Formation energy, density and mean nearest-neighbour distance of crystals of space group P6_3/mmc

The table lists formation energy, density and mean nearest-neighbour distance for 10 crystals of space group P6_3/mmc, calculated with MACE-MPA-0 in MACE 0.3.16. The mean atomic mass follows directly from the composition and was not calculated.

| crystal | mean atomic mass (u) | formation energy (eV/atom) | density (g/cm³) | mean nearest-neighbour distance (Å) |
|---|---|---|---|---|
| CoSiGe | 53.2 | 0.2000 | 6.061 | 2.416 |
| RuMoN2 | 56.3 | 0.0801 | 9.402 | 2.142 |
| NiPdGe | 79.2 | −0.2447 | 9.512 | 2.521 |
| Zn2Ag | 79.5 | −0.0337 | 8.480 | 2.653 |
| LaZnNi2 | 80.4 | −0.3441 | 8.057 | 2.648 |
| ZrNi2Sb | 82.6 | −0.5541 | 8.499 | 2.603 |
| CrSb | 86.9 | 0.4153 | 5.499 | 2.691 |
| RbLiTe2 | 86.9 | −0.7154 | 3.674 | 3.106 |
| BaPdSe3 | 96.1 | −0.9253 | 6.141 | 2.734 |
| Hf2CS | 100.3 | −1.3771 | 11.194 | 2.383 |

- The formation energy is highest for CrSb, at 0.4153 eV/atom, and lowest for Hf2CS, at −1.3771 eV/atom.
- The formation energy and the mean atomic mass tend to move in opposite directions: a higher formation energy mostly comes with a lower mean atomic mass.
- CrSb does not fit this trend. Its formation energy is higher than that of NiPdGe (0.4153 eV/atom against −0.2447 eV/atom), yet its mean atomic mass is higher (86.9 u against 79.2 u).